**Results for crystals of space group Pm: density, minimum optical phonon frequency, volume per atom and maximum zone-centre phonon frequency without LO shift**

The table lists the density, minimum optical phonon frequency, volume per atom and maximum zone-centre phonon frequency without LO shift of 10 crystals of space group Pm, calculated with PET-OMAD-S in UPET.

| crystal | density (g/cm³) | min. optical phonon at Γ (cm⁻¹) | volume per atom (Å³) | max. phonon at Γ, no LO shift (cm⁻¹) |
|---|---|---|---|---|
| Pb3Sb | 10.549 | 16 | 29.3 | 73.80 |
| Si3Sn3P8 | 3.576 | -157 | 22.8 | 523.35 |
| ZrNb2RuSi4 | 6.759 | 127 | 15.1 | 420.85 |
| GeSn2N4 | 5.896 | -143 | 14.7 | 823.41 |
| TaNbSb2O10 | 5.823 | -75 | 13.8 | 957.84 |
| Ta2WCN2 | 14.469 | 143 | 11.2 | 755.72 |
| HfSi7C8 | 4.441 | 89 | 11.0 | 885.03 |
| Mg4CuBi2Sb3 | 5.453 | 14 | 28.7 | 271.81 |
| ZnAl2SnN4 | 5.123 | 107 | 11.9 | 721.31 |
| TiRuW2O8 | 8.282 | 95 | 10.8 | 758.16 |

- The volume per atom is largest for Pb3Sb and smallest for TiRuW2O8, with values of 29.3 Å³ and 10.8 Å³.
- There is a general tendency for the maximum zone-centre phonon frequency without LO shift to be lower in crystals where the volume per atom is larger.
- An exception appears with TaNbSb2O10, whose volume per atom of 13.8 Å³ exceeds that of TiRuW2O8 (10.8 Å³). Its maximum zone-centre phonon frequency without LO shift, 957.84 cm⁻¹, is nevertheless higher than that of TiRuW2O8, 758.16 cm⁻¹.
- GeSn2N4 and Ta2WCN2 also go against the trend: GeSn2N4 has the larger volume per atom (14.7 Å³ against 11.2 Å³), yet its maximum zone-centre phonon frequency without LO shift is higher than that of Ta2WCN2 (823.41 cm⁻¹ against 755.72 cm⁻¹).
- Averaged over the 3 crystals that contain antimony, the volume per atom is 23.9 Å³. For the rest it is 13.9 Å³.

Negative entries in the phonon table stand for imaginary frequencies. They show that the structure is not stable in this form.